### Calculated mean nearest-neighbour distance and formation energy of crystals of space group Imm2 that contain selenium

Given: the mean nearest-neighbour distance and formation energy of 15 crystals of space group Imm2 that contain selenium, as calculated with PET-OMAD-S in UPET 0.3.1.

| crystal | mean nearest-neighbour distance (Å) | formation energy (eV/atom) |
|---|---|---|
| Zr8TeSe3N8 | 2.294 | -1.7232 |
| Zn3SeS2 | 2.337 | -0.7718 |
| Zn5TeSe3S | 2.434 | -0.6271 |
| Mg3Se2S | 2.491 | -1.2783 |
| Cd3SeS2 | 2.540 | -0.6078 |
| Hg3SeS2 | 2.559 | -0.1902 |
| MgCd4Se4S | 2.582 | -0.7181 |
| Zn2PbTe2Se | 2.634 | -0.3296 |
| ZnCd4Te3Se2 | 2.677 | -0.4482 |
| GeSb2Te2Se2 | 2.714 | -0.0790 |
| MgCd4Te3Se2 | 2.720 | -0.5323 |
| Na2Sb2SeS3 | 2.739 | -0.6482 |
| Cd2PbTe2Se | 2.782 | -0.3264 |
| BiAs3Te4Se2 | 2.855 | 0.0032 |
| InSb2AsTe4Se2 | 2.910 | -0.0340 |

The formation energy ranges from -1.7232 eV/atom for Zr8TeSe3N8 to 0.0032 eV/atom for BiAs3Te4Se2. Where the mean nearest-neighbour distance is larger, the formation energy tends to be higher as well.

Na2Sb2SeS3 breaks this tendency: its mean nearest-neighbour distance is larger than that of Hg3SeS2 (2.739 Å against 2.559 Å), yet its formation energy is lower (-0.6482 eV/atom against -0.1902 eV/atom). The formation energy grows at every step along Zn3SeS2 -0.7718 eV/atom, Cd3SeS2 -0.6078 eV/atom, Hg3SeS2 -0.1902 eV/atom, where one element moves down its group.